# The volume per atom and density of crystals of space group Cmcm

For 9 crystals of space group Cmcm, the volume per atom and density were calculated with SevenNet-0 in SevenNet, and the results are collected in the following table. The column of mean atomic masses is derived from the formulae and does not depend on the calculations.

```
crystal      volume per atom (Å³)  mean atomic mass (u)  density (g/cm³)
Pt3Ge2                     16.630                   146            14.59
LaPd                       25.977                   123             7.84
SrPbO3                     15.099                    69             7.54
Y2HfO5                     15.819                    55             5.72
Sc2Al3Mo4C3                14.387                    49             5.68
TaNbO5                     19.486                    51             4.31
MgSiO3                      8.376                    20             3.98
MgSeO4                     12.779                    28             3.62
TiAl2                      16.057                    34             3.51
```

As a rule, though not without exceptions, the crystals with the higher mean atomic masses are also those with the larger volumes per atom. An exception is provided by SrPbO3 and TaNbO5. The mean atomic mass is higher for SrPbO3, at 69 u compared with 51 u, yet the volume per atom of SrPbO3 is smaller, at 15.099 Å³ compared with 19.486 Å³. The values of the volume per atom extend from 8.376 Å³, obtained for MgSiO3, up to 25.977 Å³, obtained for LaPd.